# On the outward shift of the neighbours, defect formation energy and maximum shift of a host atom of point defects in crystals that contain oxygen

We calculated the outward shift of the neighbours, defect formation energy and maximum shift of a host atom of 11 point defects in crystals that contain oxygen with SevenNet-0 in SevenNet. The table reports the results.

```
crystal	crystal structure	defect	mean outward shift of neighbours (Å)	defect formation energy (eV)	max. shift of a host atom (Å)
CaZrNb2O8	C2	Nb vacancy (site 1 of 2), cell of 23 atoms	0.243	12.203	0.59
AlGaIn2O6	R3	Ga vacancy, cell of 39 atoms	0.228	8.012	0.27
ScAl2InO6	R3	Al vacancy (site 2 of 2), cell of 39 atoms	0.166	11.331	0.19
Ba2TiNbO6	P4/mmm	O vacancy (next to 2 Nb), cell of 29 atoms	0.048	5.724	0.07
Hf4Si2GeSnO16	P-4m2	Sn-on-Hf antisite (site 3 of 3), cell of 24 atoms	0.013	6.542	0.03
Ba2BiSbCl2O4	Amm2	Cl vacancy (21-fold site), cell of 29 atoms	-0.012	3.097	0.10
Zr3HfO8	Amm2	Hf-on-Zr antisite (site 1 of 2), cell of 24 atoms	-0.034	-0.605	0.03
ZrHfO4	P-4m2	Hf-on-Zr antisite, cell of 24 atoms	-0.034	-0.610	0.03
Al2O3	R-3c	O vacancy, cell of 39 atoms	-0.082	8.150	0.25
Ba2CuBrO2	R-3m	O vacancy, cell of 23 atoms	-0.124	4.928	0.12
TiSiO4	P2	O vacancy (site 4 of 6), cell of 35 atoms	-0.376	5.528	0.42
```

Crystals with a larger maximum shift of a host atom tend to have a higher defect formation energy as well. Compare the Cl vacancy in Ba2BiSbCl2O4 with the Sn-on-Hf antisite in Hf4Si2GeSnO16. The maximum shift of a host atom is 0.10 Å for the Cl vacancy in Ba2BiSbCl2O4 and 0.03 Å for the Sn-on-Hf antisite in Hf4Si2GeSnO16. The defect formation energy, however, is 3.097 eV for the Cl vacancy in Ba2BiSbCl2O4 and 6.542 eV for the Sn-on-Hf antisite in Hf4Si2GeSnO16, so it is lower for the Cl vacancy in Ba2BiSbCl2O4. The tendency also fails for the O vacancy in TiSiO4 and the Al vacancy in ScAl2InO6. The maximum shift of a host atom is larger for the O vacancy in TiSiO4 (0.42 Å) than for the Al vacancy in ScAl2InO6 (0.19 Å). The defect formation energy, by contrast, is lower for the O vacancy in TiSiO4 (5.528 eV) than for the Al vacancy in ScAl2InO6 (11.331 eV). Averaged over the 3 crystals that contain hafnium, the maximum shift of a host atom is 0.03 Å. For the remaining crystals the mean is 0.25 Å. Only neutral defects are treated. The pure elements serve as the source and sink for the atoms exchanged.